Below are 10 crystals of space group I4/mmm that contain palladium with their c-axis phonon-limited resistivity at 300 K, density of states near the Fermi level, basal-plane product of resistivity and mean free path and Drude plasma energy. We computed them with r2SCAN, using the unnamed plane-wave code.

| crystal | c-axis phonon-limited resistivity at 300 K (μΩ cm) | DOS within 0.2 eV of the Fermi level (states/eV per atom) | basal-plane product of resistivity and mean free path (×10⁻¹⁶ Ω m²) | Drude plasma energy (eV) |
|---|---|---|---|---|
| Pd3Pt | 14.9 | 2.0 | 4.545 | 6.754 |
| PdPt3 | 17.9 | 1.8 | 4.516 | 6.831 |
| CuPd3 | 25.3 | 1.2 | 6.982 | 5.060 |
| CuPd2 | 5.9 | 1.1 | 6.953 | 6.317 |
| V3Pd2 | 40.9 | 0.9 | 7.940 | 4.546 |
| Ta3Pd2 | 42.1 | 0.6 | 7.876 | 5.088 |
| Cu3Pd | 1.9 | 0.3 | 9.220 | 7.260 |
| Au3Pd | 2.3 | 0.3 | 10.372 | 7.158 |
| Ag3Pd | 1.5 | 0.3 | 10.843 | 7.443 |
| Cu2Pd | 1.8 | 0.3 | 10.768 | 6.722 |

The basal-plane product of resistivity and mean free path and the density of states near the Fermi level mostly run against each other: a larger basal-plane product of resistivity and mean free path usually means a lower density of states near the Fermi level. The trend fails for Pd3Pt and PdPt3. Pd3Pt has the larger basal-plane product of resistivity and mean free path of the two, 4.545 ×10⁻¹⁶ Ω m² against 4.516 ×10⁻¹⁶ Ω m². Still, its density of states near the Fermi level is higher, at 2.0 states/eV per atom against 1.8 states/eV per atom.